### Summary of maximum zone-centre phonon frequency without LO shift, minimum optical phonon frequency and volume per atom across crystals with the cubic Laves structure

The table lists maximum zone-centre phonon frequency without LO shift, minimum optical phonon frequency and volume per atom for 14 crystals with the cubic Laves structure, calculated with SevenNet-l3i5 in SevenNet. The mean atomic mass follows directly from the formula and is not a calculated value.

```
crystal  max. phonon at Γ, no LO shift (cm⁻¹)  mean atomic mass (u)  min. optical phonon at Γ (cm⁻¹)  volume per atom (Å³)
HfW2                                   244.56                   182                             93.2                 18.48
ScAu2                                  207.72                   146                            -59.4                 19.69
NaPt2                                  226.00                   138                             62.1                 18.23
HfMo2                                  234.99                   123                            103.0                 18.19
HfNb2                                  282.47                   121                             69.2                 19.85
HfFe2                                  354.71                    97                            118.5                 14.22
CaPd2                                  234.93                    84                             60.4                 19.42
NaCd2                                  169.32                    83                             40.7                 25.66
NaAg2                                  182.96                    80                             48.6                 21.82
Li2Lu                                  511.14                    63                             80.2                 22.16
ScCo2                                  256.95                    54                            110.9                 13.58
ScNi2                                  306.41                    54                            114.3                 13.68
ScFe2                                  341.28                    52                            155.4                 14.11
MgCu2                                  316.57                    50                             85.0                 14.45
```

In most cases a larger volume per atom comes with a lower minimum optical phonon frequency. Not every pair follows this. For Li2Lu the volume per atom is 22.16 Å³, for ScAu2 it is 19.69 Å³, yet the minimum optical phonon frequency of Li2Lu, at 80.2 cm⁻¹, is higher than the -59.4 cm⁻¹ of ScAu2.

Any frequency listed below zero is imaginary, which means this form of the structure is not stable.